Crystals of space group P6/mmm that contain phosphorus: volume per atom and density

Listed below are 7 crystals of space group P6/mmm that contain phosphorus together with their volume per atom and density, as calculated in the unnamed code at the PBE level. The mean atomic mass in the table is not a calculated result. It follows directly from the chemical formula.

| crystal | volume per atom (Å³) | density (g/cm³) | mean atomic mass (u) |
|---|---|---|---|
| SbP2 | 19.4 | 5.2 | 61.24 |
| GaIn3P2 | 33.6 | 3.9 | 79.36 |
| GeP5 | 17.2 | 3.7 | 37.92 |
| BP2 | 11.9 | 3.4 | 24.25 |
| SiP5 | 15.9 | 3.2 | 30.49 |
| SnP5 | 27.1 | 2.8 | 45.60 |
| Al2GaP3 | 29.8 | 2.0 | 36.10 |

The volume per atom and the mean atomic mass tend to rise together: a larger volume per atom mostly goes with a higher mean atomic mass. The trend does not hold for Al2GaP3 and SbP2. Although the volume per atom of Al2GaP3 is larger (29.8 Å³ against 19.4 Å³), its mean atomic mass of 36.10 u is lower than the 61.24 u of SbP2. The series SiP5 15.9 Å³, GeP5 17.2 Å³, SnP5 27.1 Å³ replaces one element by the next one down its group, and the volume per atom grows each time.